Table of effective electron mass and lattice parameter b for crystals of space group Immm

The values in the following table are effective electron mass and lattice parameter b for 6 crystals of space group Immm, all computed with PBE+D3(BJ) in SIESTA.

<table>
<tr><th>crystal</th><th>electron mass (mₑ)</th><th>b (Å)</th></tr>
<tr><td>CaMg3H8</td><td>0.669</td><td>6.3178</td></tr>
<tr><td>Ca2ZnF6</td><td>0.609</td><td>5.3508</td></tr>
<tr><td>Ca2MgF6</td><td>0.539</td><td>5.3419</td></tr>
<tr><td>Ca2BeF6</td><td>0.588</td><td>5.2024</td></tr>
<tr><td>Cs2CdClF3</td><td>0.508</td><td>5.1099</td></tr>
<tr><td>Mg3Zn2O5</td><td>0.290</td><td>4.2492</td></tr>
</table>

In most pairs of crystals, the one with the larger lattice parameter b also has the larger effective electron mass. For Ca2MgF6 and Ca2BeF6 the order is different: Ca2MgF6 has the larger lattice parameter b (5.3419 Å versus 5.2024 Å), while its effective electron mass (0.539 mₑ) is smaller than that of Ca2BeF6 (0.588 mₑ).